### Point defects in crystals that contain silicon: calculated change in volume per atom and maximum gap near the Fermi level

The change in volume per atom and maximum gap near the Fermi level given here for 11 point defects in crystals that contain silicon are results of PBE calculations run in VASP.

```
crystal,crystal structure,defect,change in volume (%),max. gap near the Fermi level (eV)
Si3GeO8,Cmmm,"Sb-doped, cell of 24 atoms",8.90,1.73
HfSi2SnO8,I-4m2,25% In,7.60,2.09
Si3N4,Fd-3m,"Bi-doped, cell of 28 atoms",7.55,0.46
Si5Ge3,Cm,8.33% Bi,1.99,0.27
Si4Ge,Imma,"In-doped, cell of 30 atoms",1.64,0.30
Si3SnO8,Immm,"Ge-doped, cell of 48 atoms",1.19,2.95
SiGe3O8,Cmmm,"N-doped, cell of 24 atoms",0.95,0.82
Si,diamond,3.12% Al,0.80,0.54
Si6SnC7,R3m,4.76% N,-0.44,0.32
Mg2SiSnN4,I-4,"B-doped, cell of 32 atoms",-1.80,1.79
SiC7,P-42m,"B-doped, −1% biaxial strain in the (001) plane, cell of 32 atoms",-1.86,2.69
```

Sb-doped Si3GeO8 has the largest change in volume per atom in the set, 8.90 %, while B-doped SiC7 has the smallest change in volume per atom, -1.86 %. In this set, the maximum gap near the Fermi level does not follow the change in volume per atom in any clear way. The change in volume per atom is almost equal for HfSi2SnO8 with 25% In and Bi-doped Si3N4, at 7.60 % and 7.55 %. Their maximum gaps near the Fermi level differ clearly, at 2.09 eV and 0.46 eV.